VASP 6.6.1 was used to calculate the distance to the site's neighbours, density of states near the Fermi level and change in volume per atom of 14 hydrogen-doped crystals with r2SCAN, and the results were entered in the table.

| crystal | crystal structure | defect | mean distance to neighbours (Å) | DOS within 0.4 eV of the Fermi level (states/eV per atom) | change in volume (%) |
|---|---|---|---|---|---|
| Zr3O | R-3c | H-doped, cell of 32 atoms | 2.3051 | 0.57 | 0.05 |
| IrO2 | P4_2/mnm | H-doped, cell of 24 atoms | 1.9146 | 0.45 | −0.90 |
| Ta2CN | Pmma | H-doped, cell of 32 atoms | 2.3229 | 0.45 | 0.20 |
| TiN | rock salt | H-doped, cell of 32 atoms | 2.1490 | 0.41 | −0.24 |
| ZrHf2N2 | R3m | H-doped, cell of 35 atoms | 2.3332 | 0.39 | 0.00 |
| MoN | P6_3/mmc | H-doped, cell of 32 atoms | 2.1562 | 0.38 | −0.34 |
| Zr2Ti2CN3 | R-3m | H-doped, cell of 32 atoms | 2.2835 | 0.32 | 0.01 |
| TaNb2N3 | Cmcm | H-doped, cell of 24 atoms | 2.2047 | 0.31 | −0.16 |
| ZrN | rock salt | H-doped, cell of 32 atoms | 2.2815 | 0.31 | −0.07 |
| Zr2HfN3 | I4/mmm | H-doped, cell of 30 atoms | 2.2745 | 0.30 | −0.14 |
| ZrHfN2 | P4/mmm | H-doped, cell of 32 atoms | 2.2504 | 0.29 | −0.08 |
| Zr2HfCN2 | P3m1 | H-doped, cell of 24 atoms | 2.3458 | 0.28 | 0.04 |
| Hf2CN | P2/m | H-doped, cell of 24 atoms | 2.3400 | 0.21 | 0.04 |
| ReW3O12 | P4/mmm | H-doped, cell of 32 atoms | 1.9211 | 0.15 | −0.36 |

The table showed a tendency for crystals of larger distance to the site's neighbours to have a larger change in volume per atom. An exception was H-doped Zr2HfCN2: its distance to the site's neighbours of 2.3458 Å was larger than the 2.3229 Å of H-doped Ta2CN, yet its change in volume per atom, 0.04 %, was smaller than that of H-doped Ta2CN, 0.20 %. For H-doped IrO2 the distance to the site's neighbours came to 1.9146 Å and for H-doped ReW3O12 to 1.9211 Å, almost the same, yet the change in volume per atom was −0.90 % for H-doped IrO2 and −0.36 % for H-doped ReW3O12.